The table lists effective hole mass and band gap for 15 crystals that contain cadmium, calculated at the PBE level with the unnamed code.

| crystal | hole mass (mₑ) | band gap (eV) |
|---|---|---|
| Mg4Cd3O7 (R-3m) | 1.164 | 0.748 |
| Ca2CdHgS4 (P3m1) | 0.370 | 0.883 |
| Zn4Cd4Te7S (Cm) | 0.156 | 0.473 |
| Mg2ZnCd3Se2S4 (P3m1) | 0.425 | 1.478 |
| ZnCdSe2 (P3m1) | 0.211 | 0.609 |
| ZnCdGe2O4 (Cm) | 0.960 | 1.056 |
| Zn3CdTe2Se2 (Fmm2) | 0.165 | 0.655 |
| ZnCdSe2 (P-4m2) | 0.172 | 0.699 |
| Zn3Cd8HgSe10S2 (P1) | 0.175 | 0.548 |
| Cd2AgCCl (Imma) | 1.161 | 1.022 |
| Zn2CdTe3 (P3m1) | 0.172 | 0.714 |
| CdSn2O3 (C2/m) | 1.836 | 1.080 |
| Zn4CdSe2S3 (Cm) | 0.290 | 1.318 |
| Zn3Cd2Te3Se2 (Cm) | 0.159 | 0.607 |
| Cd2P2O7 (C2/m) | 1.627 | 2.897 |

The effective hole mass ranges from 0.156 mₑ for Zn4Cd4Te7S to 1.836 mₑ for CdSn2O3. Where the effective hole mass is larger, the band gap is mostly larger too. The tendency does not hold for Mg4Cd3O7 and Zn4CdSe2S3. With a larger effective hole mass (1.164 mₑ against 0.290 mₑ), Mg4Cd3O7 still has a smaller band gap (0.748 eV against 1.318 eV). Zn3Cd8HgSe10S2 and Zn3CdTe2Se2 likewise break the trend. The effective hole mass of Zn3Cd8HgSe10S2 is larger, at 0.175 mₑ compared with 0.165 mₑ, whereas its band gap is smaller: 0.548 eV against 0.655 eV for Zn3CdTe2Se2.